### Sheets that contain selenium: band gap, electron affinity and ionisation energy

For 10 sheets that contain selenium, the table gives the band gap, electron affinity and ionisation energy that VASP yields at the HSE06 level. The crystal structures stem from an earlier r2SCAN+D3(BJ) relaxation.

| crystal | form | band gap (eV) | electron affinity (eV) | ionisation energy (eV) |
|---|---|---|---|---|
| ZrSn3Se8 | single layer | 1.0 | 5.666 | 6.616 |
| Hf2TiSe3S3 | single layer | 1.0 | 5.106 | 6.136 |
| Sb2Se3 | 3 layers | 0.5 | 4.892 | 5.408 |
| ZrHf2Se4S2 | 2 layers | 1.4 | 4.848 | 6.250 |
| Sb2TeSe2 | parallel, Se over Te | 0.9 | 4.637 | 5.536 |
| In2SeS | single layer | 2.6 | 4.054 | 6.645 |
| MoTeSe | 2 layers | 1.6 | 3.744 | 5.319 |
| WMoSe3S | 2 layers | 1.7 | 3.553 | 5.296 |
| WMoTeSe3 | 2 layers | 1.4 | 3.520 | 4.963 |
| GaSe | parallel, Se over Se | 2.7 | 3.405 | 6.067 |

The band gap reaches its maximum for GaSe (2.7 eV) and its minimum for Sb2Se3 (0.5 eV). Where the band gap is larger, the electron affinity is usually smaller. One exception involves In2SeS and WMoTeSe3. The band gap of In2SeS is larger (2.6 eV against 1.4 eV), but its electron affinity is larger (4.054 eV against 3.520 eV). Another exception involves ZrSn3Se8 and Sb2Se3. Although the band gap of ZrSn3Se8 is larger (1.0 eV against 0.5 eV), the electron affinity of ZrSn3Se8 is larger than that of Sb2Se3 (5.666 eV against 4.892 eV).